Calculations with LDA, run in FLEUR, provide the maximum atomic spin moments of the 9 crystals of space group P2/m in the table below. PBE provides the relaxed crystal structures that these calculations start from. The calculations do not produce the mean atomic mass. It follows from the formula.

```
crystal   mean atomic mass (u)  max. spin moment of an atom (μB)
Fe2NiPt                  91.37                              2.75
MnFe2Co                  56.39                              2.17
TaNb2VO8                 45.47                              1.66
Fe2CoNi                  57.33                              2.53
MnFe2Pt3                125.31                              3.36
SrEuO2                   67.89                              6.69
Cr2CuS4                  42.25                              2.41
MnFe2Ni3                 57.12                              2.66
Ti3Al2Cu                 43.52                              0.00
```

In most cases, a crystal with a larger maximum atomic spin moment also shows a higher mean atomic mass. The tendency does not hold for Cr2CuS4 and TaNb2VO8. Although Cr2CuS4 has a larger maximum atomic spin moment (2.41 μB against 1.66 μB), its mean atomic mass is lower than that of TaNb2VO8 (42.25 u against 45.47 u). Of all entries, SrEuO2 has the largest maximum atomic spin moment, at 6.69 μB, and Ti3Al2Cu the smallest maximum atomic spin moment, at 0.00 μB.